The following table gives the formation energy and minimum direct gap for 18 crystals of space group R-3m. These values come from r2SCAN calculations carried out in GPAW. The mean atomic mass follows from the formula alone and does not depend on the calculations.

| crystal | mean atomic mass (u) | formation energy (eV/atom) | minimum direct gap (eV) |
|---|---|---|---|
| Ba2CaB2O6 | 39.30 | -3.07 | 4.98 |
| Sr3Ta2O8 | 57.90 | -3.20 | 4.88 |
| Ba2ZnB2O6 | 41.60 | -2.70 | 4.44 |
| ZrHfO4 | 55.62 | -3.72 | 4.15 |
| Cs2LiInCl6 | 60.03 | -1.97 | 3.97 |
| MgZnO2 | 30.42 | -2.24 | 3.73 |
| Y4Ti3SnO14 | 38.27 | -3.45 | 3.54 |
| B6As | 19.97 | -0.21 | 2.98 |
| LaTlS2 | 101.85 | -1.76 | 2.87 |
| Li3AgSe2 | 47.77 | -0.85 | 2.01 |
| Na4HgP2 | 50.64 | -0.47 | 1.46 |
| RbPt2S3 | 95.30 | -0.84 | 1.46 |
| KPt2S3 | 87.57 | -0.83 | 1.40 |
| Ba2NCl | 81.03 | -1.56 | 1.28 |
| NaTlS2 | 72.87 | -0.72 | 1.26 |
| NaPt2S3 | 84.89 | -0.75 | 1.22 |
| AgBiSe2 | 118.70 | -0.32 | 1.16 |
| Pb2SeS | 131.36 | -0.68 | 0.62 |

- The largest minimum direct gap in the set belongs to Ba2CaB2O6, at 4.98 eV, while Pb2SeS has the smallest minimum direct gap, at 0.62 eV.
- Crystals with a larger minimum direct gap tend to have a lower formation energy.
- Compared with Ba2NCl, B6As has a larger minimum direct gap (2.98 eV against 1.28 eV) but a higher formation energy (-0.21 eV/atom against -1.56 eV/atom), contrary to the trend.
- The mean minimum direct gap is 4.29 eV among the 6 crystals that contain oxygen and 1.81 eV among the rest.
- Along the series NaPt2S3 1.22 eV, KPt2S3 1.40 eV, RbPt2S3 1.46 eV, each step down the group raises the minimum direct gap.

Calculations of this kind do not show whether all of these crystals can be made, and some exist only on paper.